Listed below are the formation energy and mean nearest-neighbour distance of 12 crystals that contain tantalum. The values were calculated with SIESTA at the LDA level. The mean atomic mass column is determined by the formula of each crystal, not by the calculations.

| crystal | structure | formation energy (eV/atom) | mean atomic mass (u) | mean nearest-neighbour distance (Å) |
|---|---|---|---|---|
| TaSn2Te6 | P-3m1 | −0.1154 | 131.55 | 2.897 |
| TaTe2 | Pa-3 | 0.1252 | 145.38 | 2.778 |
| TaTe2 | P6_3/mmc | −0.2814 | 145.38 | 2.776 |
| TaNbIr6 | Fm-3m | −0.6829 | 178.40 | 2.730 |
| TaAsBr | P-6m2 | −0.4989 | 111.93 | 2.646 |
| HfTa3Si4 | Pm | −0.5796 | 104.21 | 2.490 |
| TaMoSe2S2 | P3m1 | −0.9866 | 83.16 | 2.464 |
| TaW3SeS7 | P3m1 | −1.0858 | 86.32 | 2.417 |
| TaNbO3 | Cm | −2.8225 | 64.37 | 2.057 |
| Ta5SiC6 | P31m | −0.2932 | 83.74 | 2.020 |
| Sc2TaNbO8 | P2 | −3.6944 | 40.98 | 1.935 |
| TaAlO4 | C2/m | −3.3533 | 45.32 | 1.852 |

The highest formation energy is found for TaTe2 (Pa-3) (0.1252 eV/atom), the lowest for Sc2TaNbO8 (−3.6944 eV/atom). A higher formation energy is generally accompanied by a larger mean nearest-neighbour distance, although the trend is not strict. One counterexample is found in Ta5SiC6, whose formation energy is higher than that of TaNbIr6 (−0.2932 eV/atom against −0.6829 eV/atom) while its mean nearest-neighbour distance is smaller (2.020 Å against 2.730 Å). When the crystals are divided according to whether they contain oxygen, mean formation energies of −3.2901 eV/atom (for the 3 that do) and −0.4887 eV/atom (for the others) are obtained.